# Band gaps of crystals of space group P-3m1

Listed here are 9 crystals of space group P-3m1 with their band gaps, calculated at the HSE06 level using VASP. The crystal structures were relaxed beforehand with a different method, LDA. The mean atomic mass in the table is not a result of the calculations but follows from the chemical formula.

| crystal | mean atomic mass (u) | band gap (eV) |
|---|---|---|
| La2O3 | 65 | 5.379 |
| La2SO2 | 68 | 4.249 |
| Y2SO2 | 48 | 4.215 |
| Rb2PdC2 | 60 | 2.430 |
| K2PdC2 | 42 | 2.255 |
| Na2PdC2 | 35 | 1.509 |
| Sc2InN3 | 41 | 1.482 |
| Sc5InN6 | 35 | 1.280 |
| CaBe2As2 | 42 | 1.242 |

Among these crystals, the band gap reaches its maximum of 5.379 eV for La2O3 and its minimum of 1.242 eV for CaBe2As2. Where one crystal has a larger band gap than another, its mean atomic mass is in most cases higher too. Na2PdC2 does not fit this tendency: its band gap is larger than that of CaBe2As2 (1.509 eV against 1.242 eV), yet its mean atomic mass is lower (35 u against 42 u). Taking the 3 crystals that contain oxygen as a group, I obtain a mean band gap of 4.614 eV, against 1.700 eV for all other entries. La2SO2 and Y2SO2 have nearly the same band gap (4.249 eV and 4.215 eV), yet their mean atomic masses differ clearly: 68 u against 48 u.